Listed below are 11 single layers together with their energy above the bulk, mean nearest-neighbour distance and work function. These values were obtained from calculations with PBE+D3(BJ) performed in VASP 6.6.1.

\begin{tabular}{lrrr}
\hline
crystal & energy above the bulk (J/m²) & mean nearest-neighbour distance (Å) & work function (eV) \\
\hline
AgSiF6 & 0.340 & 1.76 & 8.56 \\
NbW2S6 & 0.601 & 2.42 & 5.74 \\
Nb5S8 & 0.650 & 2.46 & 5.95 \\
Ta2NiSe5 & 0.493 & 2.47 & 4.91 \\
NiTe & 0.878 & 2.49 & 4.58 \\
TiSnSe3S & 0.374 & 2.54 & 5.64 \\
VSnSe4 & 0.466 & 2.55 & 5.42 \\
Sn3TeSe3S2 & 0.345 & 2.68 & 5.23 \\
NdIO & 0.319 & 2.69 & 5.18 \\
TaWTe4 & 0.667 & 2.75 & 4.85 \\
HfTiTe10 & 0.384 & 2.86 & 4.44 \\
\hline
\end{tabular}

Crystals with a larger work function generally had a smaller mean nearest-neighbour distance. An exception to this tendency was VSnSe4: its work function was larger than that of Ta2NiSe5 (5.42 eV against 4.91 eV), yet its mean nearest-neighbour distance was larger (2.55 Å against 2.47 Å).

Separating the 4 crystals that contain tellurium from the others gave a mean work function of 4.78 eV for the former and 5.91 eV for the latter. The work function ranged from 4.44 eV for HfTiTe10 to 8.56 eV for AgSiF6.